**Crystals of space group R3m that contain selenium: volume per atom and band gap**

We calculate the volume per atom and band gap of 14 crystals of space group R3m that contain selenium with PBE in Quantum ESPRESSO and collect the values in the table below. The formula alone fixes the mean atomic mass, so it is not a calculated result.

| crystal | volume per atom (Å³) | band gap (eV) | mean atomic mass (u) |
|---|---|---|---|
| Pb4TeSeS2 | 29.7 | 0.5 | 137 |
| Cd4Te3Se | 34.7 | 0.3 | 114 |
| Hg4Te3Se | 35.4 | 0.0 | 158 |
| Mg4CdSe5 | 27.5 | 1.6 | 60 |
| Zn4CdSe5 | 24.6 | 0.8 | 77 |
| Cd4Hg3Te6Se | 35.7 | 0.0 | 135 |
| Zn4Te3Se | 28.0 | 0.6 | 90 |
| Hg3Pb5Se4S4 | 34.2 | 0.0 | 130 |
| KNbSe3 | 28.0 | 0.2 | 74 |
| ZnHgTeSe | 30.0 | 0.0 | 118 |
| CuSbSe2 | 26.5 | 0.0 | 86 |
| Pb7Se3S4 | 28.3 | 0.4 | 130 |
| Mg3Cd4Te6Se | 34.6 | 0.7 | 98 |
| CuBiSe2 | 27.6 | 0.0 | 108 |

In most pairs of crystals, the one with the larger volume per atom also has the higher mean atomic mass. Cd4Te3Se breaks the pattern relative to Pb4TeSeS2. Its volume per atom is larger (34.7 Å³ against 29.7 Å³), and still its mean atomic mass is lower (114 u against 137 u). Likewise, Mg3Cd4Te6Se shows a larger volume per atom than Pb7Se3S4 (34.6 Å³ versus 28.3 Å³) and still has a mean atomic mass (98 u) that is lower than that of Pb7Se3S4 (130 u). The mean volume per atom is 33.8 Å³ for the 4 crystals that contain mercury and 28.9 Å³ for all others.